**Point defects in crystals that contain silicon compared by maximum shift of a host atom and outward shift of the neighbours**

For 10 point defects in crystals that contain silicon, the maximum shift of a host atom and outward shift of the neighbours below were calculated with PET-OMAD-S in UPET 0.3.1.

\begin{tabular}{lrrrr}
\hline
crystal & crystal structure & defect & max. shift of a host atom (Å) & mean outward shift of neighbours (Å) \\
\hline
Si3SnC4 & Cm & Si vacancy (site 3 of 3), cell of 31 atoms & 0.9 & 0.5 \\
HfWSi4Sn2O16 & P-4m2 & Hf-on-Si antisite (site 2 of 3), cell of 24 atoms & 0.7 & 0.2 \\
SiC & P6\_3mc & Si-on-C antisite (site 1 of 2), cell of 32 atoms & 0.3 & 0.2 \\
Si9Ge & R3m & Ge-on-Si antisite (site 2 of 9), cell of 30 atoms & 0.0 & 0.0 \\
Si2GeN4 & R3m & N vacancy (site 1 of 4), cell of 27 atoms & 0.2 & 0.0 \\
HfTi3Si8 & C222 & Ti-on-Si antisite (next to 2 Hf, 9 Si and 3 Ti), cell of 36 atoms & 0.2 & 0.0 \\
Nb5Si3 & P6\_3/mcm & Si vacancy, cell of 31 atoms & 0.1 & 0.0 \\
Si3Ge4Sn & Cm & Si-on-Ge antisite (site 6 of 8), cell of 32 atoms & 0.0 & 0.0 \\
Nb10Si6C & P-31m & Si-on-Nb antisite (site 1 of 3), cell of 34 atoms & 0.1 & 0.0 \\
Ta2Si & I4/mcm & Si vacancy, cell of 23 atoms & 0.1 & -0.1 \\
\hline
\end{tabular}

Outward shift of the neighbours and maximum shift of a host atom mostly rise together here. One exception: the Ge-on-Si antisite in Si9Ge has a larger outward shift of the neighbours than the Si vacancy in Ta2Si (0.0 Å against -0.1 Å), while its maximum shift of a host atom is smaller (0.0 Å against 0.1 Å).